### Worked example: mean nearest-neighbour distance, layer spacing and band gap of sheets that contain tungsten

The table below lists the mean nearest-neighbour distance, layer spacing and band gap of 8 sheets that contain tungsten, all calculated with r2SCAN+rVV10 in the unnamed plane-wave code.

```
crystal      form  mean nearest-neighbour distance (Å)  layer spacing (Å)  band gap (eV)
ZnWO4    3 layers                                1.842              6.211           3.60
WMoSe4   2 layers                                2.526              6.576           1.36
WS2      4 layers                                2.407              6.250           1.26
WMoTe4   3 layers                                2.720              7.267           1.15
WTe2     2 layers                                2.722              7.115           1.13
TaWMoS6  2 layers                                2.411              6.096           0.00
TaWS4    3 layers                                2.422              6.105           0.00
WPI      3 layers                                2.560              6.362           0.00
```

Crystals with a larger layer spacing mostly have a larger mean nearest-neighbour distance as well, although this is a tendency rather than a strict rule. The tendency does not hold for ZnWO4 and TaWMoS6. The layer spacing of ZnWO4 is larger, 6.211 Å against 6.096 Å, but its mean nearest-neighbour distance, 1.842 Å, is smaller than that of TaWMoS6, 2.411 Å. Another case that goes against the trend involves WS2 and TaWS4. Although the layer spacing of WS2 (6.250 Å) is larger than that of TaWS4 (6.105 Å), the mean nearest-neighbour distance of WS2 (2.407 Å) is smaller than that of TaWS4 (2.422 Å). Compare ZnWO4 and WS2. The layer spacing hardly differs (6.211 Å against 6.250 Å), while the mean nearest-neighbour distance differs clearly (1.842 Å against 2.407 Å). Split the table into the 3 crystals that contain sulfur and the rest. The mean layer spacing is 6.150 Å in the first group and 6.706 Å in the second. The layer spacing ranges from 6.096 Å for TaWMoS6 to 7.267 Å for WMoTe4.